## Calculated band gaps of crystals that contain oxygen

Calculations with PBE0, run in VASP, provide the band gaps of the 21 crystals that contain oxygen below. The geometries rest on a prior relaxation with PBE, a different method from the one used for the values. The mean atomic mass listed here derives from the formula and needs no calculation.

| crystal | band gap (eV) | mean atomic mass (u) |
|---|---|---|
| HfSiO4 (P-42_1m) | 5.61 | 45 |
| HfGeO4 (P2_1) | 6.56 | 53 |
| TaAg2SbO6 (R-3) | 4.05 | 61 |
| Ti2GePbO6 (I4mm) | 3.75 | 47 |
| Na3CuO2 (R-3c) | 4.07 | 27 |
| CdSi2SnO7 (C2) | 5.04 | 36 |
| KTaO3 (cubic perovskite) | 4.17 | 54 |
| Si2SnO6 (C2) | 5.80 | 30 |
| SnSiO4 (P-3m1) | 4.24 | 35 |
| GeSnO4 (P2_1) | 4.77 | 43 |
| CaTiO3 (P4mm) | 4.62 | 27 |
| Al3BiO6 (R3) | 4.57 | 39 |
| La2O3 (P-3m1) | 6.14 | 65 |
| SnPbO3 (Amm2) | 3.05 | 75 |
| NbVO5 (Pmn2_1) | 4.08 | 32 |
| K2O (antifluorite) | 3.65 | 31 |
| HfSO5 (Pnma) | 6.52 | 42 |
| MgZnCdO3 (P3m1) | 3.23 | 42 |
| TiSi3O8 (C2/m) | 4.31 | 22 |
| Ti2SnPb3O9 (P4/mmm) | 3.70 | 65 |
| Ti2Si2SN4O (Cm) | 3.79 | 26 |

The band gap and the mean atomic mass show no clear relation in this table. Compare TaAg2SbO6 and NbVO5. Their band gaps almost agree, 4.05 eV against 4.08 eV, but their mean atomic masses differ clearly, 61 u against 32 u. The mean band gap is 6.23 eV for the 3 crystals that contain hafnium and 4.28 eV for all other entries.